## Crystals that contain germanium: bulk modulus and shear modulus

Calculations with MACE-MPA-0 in MACE gave the bulk modulus and shear modulus of 12 crystals that contain germanium. The table shows the results.

```
crystal,structure,bulk modulus (GPa),shear modulus (GPa)
Si4Ge5C3,Cm,102,42.94
V4GeSnC4,P3m1,133,30.72
Hf4Ni4SiGe3,P-43m,153,75.29
Ge3Sn5C4,P3m1,66,11.91
TiSi2GeO8,Imm2,239,152.49
Co3PdSiGe,Pmma,189,65.93
GeSnS4,P222_1,18,11.74
Zn2Cu4GeSnSe8,Amm2,57,21.90
Ta2WSi4Ge2,C2,236,145.53
Hf2Ti4SiGeO16,I222,176,58.06
TaMo2Si5Ge,Cm,219,151.45
Ge5Pb2C,P3m1,53,18.75
```

TiSi2GeO8 has the highest shear modulus in the table, 152.49 GPa. GeSnS4 has the lowest, 11.74 GPa. The bulk modulus tends to follow the shear modulus. When the shear modulus is higher, the bulk modulus is mostly higher. An exception is Si4Ge5C3. Its shear modulus of 42.94 GPa is higher than the 30.72 GPa of V4GeSnC4. Its bulk modulus of 102 GPa is lower than the 133 GPa of V4GeSnC4. The 7 crystals that contain silicon have a mean shear modulus of 98.81 GPa. The others have a mean of 19.00 GPa.